We list 8 crystals that contain silicon in the table below. Each row shows the estimated Vickers hardness, elastic constant C12 and elastic constant C33 of one crystal. These values were computed with PBEsol in Quantum ESPRESSO.

```
crystal	structure	estimated Vickers hardness (GPa)	C12 (GPa)	C33 (GPa)
SiGe2Sn3	P3m1	4.12	34.54	104.6
SiSn	R-3m	3.05	38.25	114.7
Si2GeSn	P-4m2	6.89	23.86	115.8
Si5Sn	I-4m2	7.66	33.35	133.3
SiSn	wurtzite	5.80	38.04	136.3
Si5Sn	P3m1	6.92	51.85	166.1
SiGe	R-3m	8.48	44.97	172.5
Si4SnC5	I-4	24.18	94.04	350.9
```

Si4SnC5 has the highest estimated Vickers hardness in the table, at 24.18 GPa. SiSn (R-3m) has the lowest, at 3.05 GPa. In most cases, the crystal with the higher elastic constant C33 also has the higher estimated Vickers hardness. SiSn (R-3m) and SiGe2Sn3 go against this tendency. The elastic constant C33 of SiSn (R-3m) is higher, at 114.7 GPa against 104.6 GPa. Yet its estimated Vickers hardness is lower, at 3.05 GPa against 4.12 GPa.